Here we look at 10 crystals that contain gallium. Their birefringence, refractive index, elastic constant C44 and effective electron mass were calculated with PBE, using VASP 6.6.1, and are given in the table.

| crystal | birefringence, extraordinary less ordinary index | long-wavelength refractive index | C44 (GPa) | electron mass (mₑ) |
|---|---|---|---|---|
| Cs2GaAgCl6 (P-3m1) | 0.068 | 1.693 | 1.24 | 0.726 |
| AlGa3O6 (R3) | −0.026 | 2.031 | 81.05 | 0.259 |
| ScGaIn2O6 (R3) | −0.064 | 2.196 | 62.19 | 0.277 |
| LaGaO3 (R-3c) | −0.071 | 2.232 | 64.86 | 0.473 |
| Al2GaB2N5 (R3m) | −0.029 | 2.247 | 106.38 | 0.415 |
| GaAlN2 (R3m) | −0.002 | 2.285 | 94.72 | 0.216 |
| GaAlN2 (P-4m2) | −0.007 | 2.286 | 158.89 | 0.239 |
| ScGa2BiO6 (R3) | −0.049 | 2.357 | 52.09 | 0.713 |
| LaGa2BiO6 (R3) | −0.078 | 2.376 | 58.23 | 0.666 |
| ScGaN2 (R-3m) | −0.057 | 3.013 | 73.93 | 0.515 |

When we compare the elastic constant C44 with the effective electron mass, we see that a higher elastic constant C44 usually comes with a smaller effective electron mass. This does not hold for Al2GaB2N5 and AlGa3O6, though: the elastic constant C44 of Al2GaB2N5 is higher (106.38 GPa compared with 81.05 GPa), yet its effective electron mass is larger than that of AlGa3O6 (0.415 mₑ compared with 0.259 mₑ). On average, the elastic constant C44 is 110.26 GPa for the 4 crystals that contain aluminium and 52.09 GPa for the rest. GaAlN2 (P-4m2) comes out with the highest elastic constant C44 in the table, 158.89 GPa, while Cs2GaAgCl6 has the lowest, 1.24 GPa.